Calculated Young's modulus and maximum zone-centre phonon frequency without LO shift of crystals of space group I4/mmm that contain platinum

This table contains calculated values of Young's modulus and maximum zone-centre phonon frequency without LO shift for 10 crystals of space group I4/mmm that contain platinum. All calculations were done in LAMMPS using EAM.

```
crystal   Young's modulus (GPa)  max. phonon at Γ, no LO shift (cm⁻¹)
Pd2Pt3                   174.49                                   193
Pd3Pt5                   180.43                                   210
Fe2PdPt5                 210.26                                   225
FePd4Pt3                 188.67                                   231
Cu2AgPt                  121.79                                   238
Fe2PdPt                  152.79                                   247
Cu8Pt                    147.86                                   251
Fe2CoPt                  119.18                                   268
Fe2NiPt                  124.73                                   269
Fe4Ni3Pt                 135.26                                   294
```

For most crystals in the table, a higher maximum zone-centre phonon frequency without LO shift corresponds to a lower Young's modulus. This does not hold for Fe2PdPt5 and Pd2Pt3: Fe2PdPt5 has the higher maximum zone-centre phonon frequency without LO shift of the two, 225 cm⁻¹ compared with 193 cm⁻¹, while its Young's modulus of 210.26 GPa is higher than the 174.49 GPa of Pd2Pt3. Of all crystals in the table, Fe2PdPt5 has the highest Young's modulus, at 210.26 GPa. Fe2CoPt has the lowest, at 119.18 GPa. For the 5 crystals that contain palladium, the mean Young's modulus is 181.33 GPa. The rest have a mean of 129.76 GPa.